Calculated defect formation energy, maximum shift of a host atom and gap between filled and empty levels for point defects in crystals that contain magnesium

For each of 17 point defects in crystals that contain magnesium, the table gives the defect formation energy, maximum shift of a host atom and gap between filled and empty levels as calculated with r2SCAN in VASP 6.6.1.

| crystal | crystal structure | defect | defect formation energy (eV) | max. shift of a host atom (Å) | gap between filled and empty levels (eV) |
|---|---|---|---|---|---|
| Mg3Zn2CdO6 | P3m1 | Zn-on-Mg antisite (site 2 of 3), cell of 36 atoms | 2.55 | 0.01 | 1.37 |
| MgZnO2 | R-3m | Zn-on-Mg antisite, cell of 28 atoms | 2.97 | 0.03 | 2.98 |
| MgGeN2 | R3m | N vacancy (next to 3 Ge and 1 Mg), cell of 27 atoms | 3.06 | 0.05 | 0.00 |
| MgSnN2 | R3m | Mg-on-Sn antisite, cell of 28 atoms | 0.23 | 0.10 | 0.15 |
| Mg2ZnO3 | P2_1/m | Zn vacancy, cell of 23 atoms | 5.84 | 0.13 | 0.00 |
| MgSiO3 | R3c | Si-on-Mg antisite, cell of 40 atoms | 6.69 | 0.21 | 2.77 |
| Mg4SiGeO8 | P3m1 | O vacancy (site 1 of 4), cell of 27 atoms | 4.43 | 0.22 | 3.92 |
| MgZn4O5 | Cm | O vacancy (site 1 of 5), cell of 29 atoms | 4.17 | 0.23 | 2.47 |
| Mg4HfTiO8 | P222_1 | Mg vacancy (site 2 of 3), cell of 27 atoms | 9.26 | 0.25 | 0.00 |
| MgH2 | Pbcn | Li interstitial, cell of 25 atoms | 1.65 | 0.25 | 0.00 |
| Mg3Zn3SeS5 | P3m1 | S vacancy (site 3 of 5), cell of 35 atoms | 4.71 | 0.27 | 2.05 |
| MgZn2O3 | Cmc2_1 | O vacancy (next to 3 Mg and 1 Zn), cell of 23 atoms | 5.92 | 0.30 | 1.58 |
| MgSn2Se2S | P-3m1 | Mg vacancy, cell of 23 atoms | 2.21 | 0.31 | 0.35 |
| Ca2Mg4Bi3As | P3m1 | Bi vacancy (site 3 of 3), cell of 29 atoms | 3.26 | 0.35 | 0.00 |
| MgSc2S4 | spinel | S vacancy, cell of 27 atoms | 4.72 | 0.48 | 0.43 |
| MgSiAs2 | I-42d | Si interstitial, cell of 33 atoms | 3.22 | 0.71 | 1.06 |
| MgZnCd4Se6 | Cm | Mg interstitial, cell of 37 atoms | 0.52 | 3.19 | 0.87 |

The data show no evident relation between the defect formation energy and the gap between filled and empty levels. The defect formation energy is almost equal for the Zn vacancy in Mg2ZnO3 and the O vacancy in MgZn2O3, at 5.84 eV and 5.92 eV, yet their gap between filled and empty levels differs clearly, 0.00 eV against 1.58 eV.